## Crystals of space group P4/nmm that contain antimony: formation energy and mean nearest-neighbour distance

The table holds calculated formation energy and mean nearest-neighbour distance. It covers 11 crystals of space group P4/nmm that contain antimony. The method is MACE-MPA-0, and the program is MACE. The mean atomic mass is derived from the formula, not from the calculations.

| crystal | mean atomic mass (u) | formation energy (eV/atom) | mean nearest-neighbour distance (Å) |
|---|---|---|---|
| CrSbN | 63 | 0.4846 | 1.969 |
| MoSbN | 77 | 0.4061 | 2.105 |
| Cu2Sb | 83 | 0.0159 | 2.628 |
| MgAgSb | 85 | -0.1430 | 2.914 |
| KCdSb | 91 | -0.4176 | 3.216 |
| LiAuSb | 109 | -0.2171 | 2.827 |
| LaPd2Sb2 | 119 | -0.8976 | 2.813 |
| LaSbTe | 129 | -1.3059 | 3.218 |
| La2SbTe3 | 130 | -1.3706 | 3.249 |
| SmSbTe | 133 | -1.1751 | 3.154 |
| CeAuSb2 | 145 | -0.7067 | 3.049 |

- The formation energies mostly run against the mean nearest-neighbour distances. A crystal with a larger mean nearest-neighbour distance usually has a lower formation energy.
- MgAgSb and LaPd2Sb2 run against this tendency. The mean nearest-neighbour distance of MgAgSb is larger, at 2.914 Å against 2.813 Å. Yet its formation energy is higher, at -0.1430 eV/atom against -0.8976 eV/atom.
- KCdSb and La2SbTe3 are close in mean nearest-neighbour distance (3.216 Å and 3.249 Å). They are far apart in formation energy (-0.4176 eV/atom and -1.3706 eV/atom).